Here are 8 films that contain oxygen with their surface energy and ionisation energy, calculated with PBEsol using CP2K 2026.2.

```
crystal	crystal structure	film	surface energy (J/m²)	ionisation energy (eV)
SnO2(001)	Pa-3	5.2 Å	1.5	7.399
MgGeO3(11-20)	R-3	7.4 Å	1.5	7.252
HfTiO4(010)	Pc	10.5 Å	0.9	8.002
SrCaTi2O6(100)	I-42m	5.4 Å	1.0	5.768
CdO(110)	zinc blende	9.0 Å	0.8	5.746
NbGaO4(010)	P2/c	16.7 Å	1.1	7.567
ZnMoO4(110)	P2/c	10.8 Å	0.7	8.239
Ba2LiReO6(110)	Fm-3m	11.4 Å	0.7	5.599
```

I can't see any clear relation between the surface energy and the ionisation energy in this table.